Computed change in volume per atom, maximum gap near the Fermi level and distance to the site's neighbours: point defects in crystals that contain silicon

Each row of the table below is one of 16 point defects in crystals that contain silicon. The columns give the change in volume per atom, maximum gap near the Fermi level and distance to the site's neighbours, which we calculated with LAK in VASP.

| crystal | crystal structure | defect | change in volume (%) | max. gap near the Fermi level (eV) | mean distance to neighbours (Å) |
|---|---|---|---|---|---|
| Mg2SiO4 | spinel | 12.5% Ga | 1.695 | 5.842 | 1.8717 |
| SiO2 | P3_221 | 16.7% Ga | 3.622 | 5.563 | 1.8352 |
| Si3N4 | I-43d | Bi-doped, cell of 28 atoms | 6.697 | 2.019 | 2.1768 |
| BaSi6N8 | Imm2 | C-doped, cell of 30 atoms | 1.004 | 2.002 | 1.7669 |
| SiSn6O8 | F-43m | 16.7% Ge | -2.216 | 1.984 | 1.8933 |
| SrSi6N8 | Imm2 | Ge-doped, cell of 30 atoms | 6.836 | 1.889 | 2.2833 |
| SiC | P3m1 | 20% P | -1.498 | 1.639 | 1.8487 |
| SiSn3O8 | R-3 | Bi-doped, cell of 24 atoms | 3.725 | 1.588 | 2.2562 |
| SiGe3O8 | Cmmm | Bi-doped, cell of 24 atoms | 7.846 | 0.984 | 2.1469 |
| BaAlSiH | P3m1 | Sn-doped, +0.5% biaxial strain in the (0001) plane, cell of 36 atoms | 0.690 | 0.963 | 1.9175 |
| SiGe | zinc blende | 12.5% Ga | 1.273 | 0.908 | 2.4568 |
| Si7Ge | P-43m | P-doped, cell of 32 atoms | -1.298 | 0.896 | 2.3498 |
| Si6Ge5C | Cm | 20% P | -3.491 | 0.850 | 2.3129 |
| Si6Ge5Sn | P3m1 | 5.56% Ga | 0.405 | 0.492 | 2.4821 |
| Si2GeSn | R3m | Ga-doped, cell of 28 atoms | -1.853 | 0.434 | 2.4364 |
| Si3Ge4Sn3 | Cm | Al-doped, cell of 30 atoms | 0.723 | 0.330 | 2.6193 |

As a rule, a larger maximum gap near the Fermi level went along with a smaller distance to the site's neighbours in this table. The rule was a tendency, and it had exceptions. The trend did not hold for every pair. Bi-doped Si3N4 had the larger maximum gap near the Fermi level (2.019 eV against 1.639 eV), yet its distance to the site's neighbours (2.1768 Å) was larger than that of SiC with 20% P (1.8487 Å).

We found a further exception when we compared Ge-doped SrSi6N8 with Sn-doped BaAlSiH. The maximum gap near the Fermi level of Ge-doped SrSi6N8 was larger, at 1.889 eV against 0.963 eV, while its distance to the site's neighbours was larger, at 2.2833 Å against 1.9175 Å. Averaged over the 7 crystals that contain germanium, the distance to the site's neighbours was 2.4006 Å. Averaged over the others, it was 1.9833 Å. The distance to the site's neighbours was largest for Al-doped Si3Ge4Sn3 at 2.6193 Å and smallest for C-doped BaSi6N8 at 1.7669 Å.